Density of states near the Fermi level, change in volume per atom and distance to the site's neighbours of point defects in crystals that contain hafnium

I calculated the density of states near the Fermi level, change in volume per atom and distance to the site's neighbours of 15 point defects in crystals that contain hafnium with r2SCAN+D3(BJ)-ATM, using the unnamed plane-wave code, and the table lists the results.

| crystal | crystal structure | defect | DOS within 0.4 eV of the Fermi level (states/eV per atom) | change in volume (%) | mean distance to neighbours (Å) |
|---|---|---|---|---|---|
| ZrHfTiN3 | P3m1 | 25% Sc | 0.3 | -0.60 | 2.246 |
| HfTiSi2Ge2 | F222 | 12.5% Sc | 0.3 | 0.11 | 2.780 |
| HfTaC2 | R-3m | B-doped, cell of 28 atoms | 0.3 | 0.65 | 2.289 |
| Hf3Te2S4 | P3m1 | Nb-doped, cell of 36 atoms | 0.3 | -1.14 | 2.532 |
| Hf3TaNb2N6 | P3m1 | 16.7% S | 0.3 | 7.46 | 2.580 |
| Hf4Ti3N7 | R-3m | 3.57% O | 0.3 | 0.11 | 2.281 |
| HfB2 | P6/mmm | S-doped, cell of 54 atoms | 0.2 | 1.14 | 1.983 |
| Hf4InN3 | P6_3/mmc | P-doped, cell of 48 atoms | 0.2 | 1.88 | 2.396 |
| HfTe2 | CdI2 type | Bi-doped, −2% biaxial strain in the (0001) plane, cell of 27 atoms | 0.3 | 0.00 | 2.977 |
| ZrHfTe2Se2 | P3m1 | 25% Bi | 0.2 | -0.50 | 3.154 |
| Zr3HfNb2N6 | P-6m2 | 16.7% Sn | 0.3 | 3.81 | 2.789 |
| Zr4Hf | P-6m2 | 25% Y | 1.0 | 1.70 | 3.303 |
| Hf3MoN4 | Pmn2_1 | 8.33% Nb | 0.3 | -0.69 | 2.245 |
| Hf2TeSe2S | P3m1 | 25% I | 0.2 | 1.88 | 2.928 |
| HfWO4 | Cmmm | 12.5% Sb, −1% biaxial strain in the (001) plane | 0.5 | 1.11 | 2.240 |

Of the crystals listed, Zr4Hf with 25% Y has the largest distance to the site's neighbours, 3.303 Å, and S-doped HfB2 the smallest, 1.983 Å. Knowing the distance to the site's neighbours of a crystal in this table tells little about its change in volume per atom. I compared the 4 crystals that contain tellurium with the remainder. Their mean distance to the site's neighbours is 2.898 Å, that of the others 2.467 Å.